## Results for crystals of four elements: effective electron mass and effective hole mass

Below are 17 crystals of four elements. Their effective electron mass and effective hole mass come from PBE calculations run in CP2K. Before these calculations, the structures had been relaxed with PBE+D3(BJ). The mean atomic mass is read off the formula, so it does not depend on the calculations.

```
crystal      structure  electron mass (mₑ)  mean atomic mass (u)  hole mass (mₑ)
TiSb2H2O6        P-3m1                0.56                 35.40             2.1
ZrSb2H2O6        P-3m1                0.61                 39.34             2.2
LiNbSb2O6         P4mm                0.59                 43.94             1.0
KNbSb2O6          P4mm                0.55                 47.15             5.9
HfSb2H2O6        P-3m1                0.53                 47.27             2.2
Sb2AsPS6            Cm                0.55                 54.18             0.8
GeSnSeS3          P3m1                0.38                 61.08             0.6
Zr2HfSeS5         P3m1                0.57                 66.69             0.3
ZrGePb2O6         Pmm2                0.75                 67.42             0.5
ZrHf3SeS7           Cm                0.50                 77.51             0.3
HfSn3Se3S5          Cm                0.62                 77.65             0.4
W3MoSeS7          P3m1                0.61                 79.24             0.8
ZrHf3Se4S4          Pm                0.45                 89.23             0.7
ZrPbI2O2          P4mm                0.84                 97.37             0.6
WMoTeSe3          C2/m                0.52                107.38             1.0
W3MoTe2Se6        Pmm2                0.60                114.71             0.9
Re3Te2Se2Br        P-1                1.05                131.46             0.5
```

The effective electron mass is largest for Re3Te2Se2Br (1.05 mₑ) and smallest for GeSnSeS3 (0.38 mₑ). The mean atomic masses do not follow the effective electron masses in any clear way in these data. The mean effective electron mass is 0.72 mₑ for the 3 crystals that contain tellurium and 0.58 mₑ for those that do not. Down the group, the effective electron mass goes up at some steps and down at others: TiSb2H2O6 0.56 mₑ, ZrSb2H2O6 0.61 mₑ, HfSb2H2O6 0.53 mₑ. A similar effective electron mass does not mean a similar mean atomic mass: HfSb2H2O6 and WMoTeSe3 have effective electron masses of 0.53 mₑ and 0.52 mₑ but mean atomic masses of 47.27 u and 107.38 u. Calculations of this kind do not show whether all of these crystals can be made. Some of them exist only on paper.